Point defects in crystals that contain silicon: calculated defect formation energy, outward shift of the neighbours and maximum shift of a host atom

This table contains 9 point defects in crystals that contain silicon. Their defect formation energy, outward shift of the neighbours and maximum shift of a host atom were computed in UPET 0.3.1 with PET-OMat-S.

```
crystal     crystal structure                                                                      defect  defect formation energy (eV)  mean outward shift of neighbours (Å)  max. shift of a host atom (Å)
SiC                      Imm2       C vacancy, +2.25% biaxial strain in the (110) plane, cell of 31 atoms                          3.25                                  0.05                          0.080
Ti3SiC2              P6_3/mmc                                          C-on-Si antisite, cell of 48 atoms                          2.67                                 -0.05                          0.147
ZrTi3Si8                 Amm2                  Si vacancy (next to 4 Si, 3 Ti and 1 Zr), cell of 35 atoms                          1.36                                 -0.01                          0.139
Si3GeSn2C4                R3m                           Sn-on-Si antisite (next to 3 C), cell of 30 atoms                          0.38                                  0.22                          0.222
Si4SnC5                    Cm                                   C vacancy (site 3 of 5), cell of 29 atoms                          3.72                                  0.06                          0.076
ZnSiAs2            I2_12_12_1  Zn-on-Si antisite, −1% biaxial strain in the (100) plane, cell of 32 atoms                          0.76                                  0.04                          0.106
CoNiSi4                  R-3m                          Ni-on-Si antisite (10-fold site), cell of 24 atoms                          0.68                                 -0.01                          0.067
SiGe                       Cm                           Si-on-Ge antisite (site 1 of 5), cell of 30 atoms                         -0.05                                 -0.04                          0.044
CoNi3Si8                 Cmmm                                  Ni vacancy (site 2 of 2), cell of 23 atoms                          2.64                                 -0.05                          0.288
```

The values show no evident connection between the defect formation energy and the maximum shift of a host atom.

The energies listed are those of neutral defects, with the atoms added or removed taken from or given to the pure elements.